Band gaps of selected crystals of space group Cm that contain sulfur

The following table summarizes calculated band gaps for 9 crystals of space group Cm that contain sulfur. The calculations employed LDA as implemented in GPAW 26.7.0. The crystal structures entering these calculations had been optimized with r2SCAN. The mean atomic mass is not a computed quantity but follows directly from the chemical formula.

| crystal | mean atomic mass (u) | band gap (eV) |
|---|---|---|
| Hg5PbSe3S3 | 129 | 0.00 |
| GaAuHg2Se3S | 117 | 0.00 |
| ZnPb3Se2S2 | 114 | 0.79 |
| Cd5PbSe3S3 | 92 | 0.61 |
| ZnCd2Se2S | 80 | 0.53 |
| Cu2HgSnSeS3 | 78 | 0.00 |
| Zn5PbSe3S3 | 72 | 0.77 |
| Zn2Cd3HgS6 | 72 | 0.71 |
| Cu3SbTeS3 | 67 | 0.00 |

Along Zn5PbSe3S3 0.77 eV, Cd5PbSe3S3 0.61 eV, Hg5PbSe3S3 0.00 eV, the band gap diminishes with each step down the group. Within this table, no clear relation between the mean atomic mass and the band gap is apparent. The mean band gap is 0.70 eV for the 4 crystals that contain zinc and 0.12 eV for all others.